Calculated values of density and lattice parameter a are given below for 9 crystals of space group P4/nmm that contain fluorine. All were obtained with r2SCAN in GPAW.

```
crystal  density (g/cm³)  a (Å)
CaHF                2.48   3.85
PbClF               7.11   4.10
SrHF                3.62   4.12
MgHF                2.57   3.45
BaCdAsF             6.04   4.42
BaMgAsF             4.53   4.40
BaHgAsF             7.55   4.49
SrBrF               4.68   4.22
GeClF               4.08   3.68
```

A larger lattice parameter a mostly goes with a higher density. One departure from this is found for BaMgAsF compared with PbClF. The lattice parameter a is larger for BaMgAsF (4.40 Å against 4.10 Å), but the density is lower (4.53 g/cm³ against 7.11 g/cm³). Although the lattice parameter a is almost equal for PbClF and SrHF (4.10 Å against 4.12 Å), the density differs clearly, at 7.11 g/cm³ and 3.62 g/cm³.